This entry recorded the mean nearest-neighbour distance and work function of 13 films that contain platinum. All values were calculated at the PBE level with the unnamed code.

| crystal | crystal structure | film | mean nearest-neighbour distance (Å) | work function (eV) |
|---|---|---|---|---|
| MnPtTe2(10-10) | P-3m1 | 3.7 Å | 2.75 | 4.5 |
| PtRh(101) | P4/mmm | 20.3 Å | 2.74 | 5.4 |
| Pt2Rh3Ir(100) | – | 13 Å, Pt at the surface | 2.68 | 5.5 |
| FeHgPt2(110) | P4/mmm | 8.1 Å | 2.66 | 4.8 |
| PtRu2(001) | Immm | 16.5 Å | 2.65 | 4.4 |
| NiPt(100) | C2/m | 4.4 Å | 2.58 | 5.3 |
| GaPt(001) | P2_13 | 9.9 Å | 2.57 | 4.6 |
| Li2Ga4PtRh(10-10) | R-3m | 5.0 Å | 2.57 | 3.9 |
| Al6CuPt2(100) | I4/mmm | 6.2 Å | 2.51 | 4.5 |
| Pt2SiGe(100) | – | 8 Å, Ge at the surface | 2.47 | 4.9 |
| Al3Ni2Pt2Ru3(11-20) | – | 8 Å, Ru at the surface | 2.43 | 4.8 |
| Pt2Si(101) | I4/mmm | 9.9 Å | 2.42 | 4.9 |
| CoPtSi4(11-20) | R-3m | 7.8 Å | 2.35 | 5.0 |

MnPtTe2(10-10) showed the largest mean nearest-neighbour distance in the table (2.75 Å), while the smallest mean nearest-neighbour distance, 2.35 Å, was found for CoPtSi4(11-20). No clear relation between the work function and the mean nearest-neighbour distance appeared in this table.